We consider 6 crystals of space group P3m1 that contain carbon. Their density of states near the Fermi level, density and lattice parameter a, given in the table, are results of PBE calculations carried out in Quantum ESPRESSO 7.5.

| crystal | DOS within 0.2 eV of the Fermi level (states/eV per atom) | density (g/cm³) | a (Å) |
|---|---|---|---|
| HfVWC3 | 0.5 | 11.697 | 3.1254 |
| VWCN | 0.2 | 11.159 | 2.8515 |
| ZrHfAsC | 0.7 | 9.070 | 3.4309 |
| TaSiC2 | 0.2 | 7.830 | 3.2193 |
| ZrNbCN | 0.2 | 7.429 | 3.1492 |
| Ge2C | 0.2 | 5.649 | 3.4339 |

- Of the crystals in the table, Ge2C has the largest lattice parameter a, at 3.4339 Å, and VWCN the smallest, at 2.8515 Å.
- In most cases, the crystals whose lattice parameter a is larger are those whose density is lower.
- One exception is ZrHfAsC. Its lattice parameter a of 3.4309 Å exceeds the 3.1492 Å of ZrNbCN, while its density, at 9.070 g/cm³, is higher than that of ZrNbCN, at 7.429 g/cm³.
- The crystals ZrHfAsC and Ge2C have nearly the same lattice parameter a (3.4309 Å and 3.4339 Å) but clearly different densities (9.070 g/cm³ and 5.649 g/cm³).